Distance to the site's neighbours and substitution energy for a set of point defects in crystals that contain germanium

Calculations with PET-MAD-S 1.6+D3(BJ) in UPET gave the distance to the site's neighbours and substitution energy of 6 point defects in crystals that contain germanium, which are collected in this table.

| crystal | crystal structure | defect | mean distance to neighbours (Å) | substitution energy (eV) |
|---|---|---|---|---|
| GeSeS | P3m1 | P-doped, cell of 27 atoms | 2.381 | 1.66 |
| Si5Ge3C2 | C2 | Bi-doped, cell of 30 atoms | 2.314 | 1.78 |
| Si5GeN8 | I-4 | Ga-doped, cell of 28 atoms | 1.893 | 2.85 |
| Si5Ge2SnC4 | R3 | As-doped, cell of 24 atoms | 2.339 | −0.60 |
| MgGeAs2 | I-42d | Si-doped, cell of 32 atoms | 2.355 | −0.28 |
| ZnGeP2 | I-42d | Sn-doped, cell of 32 atoms | 2.541 | 1.80 |

In this set of crystals, the distance to the site's neighbours gave no clear indication of the substitution energy.

The defects carried no charge. Their energies referred to exchange of atoms with the pure elements.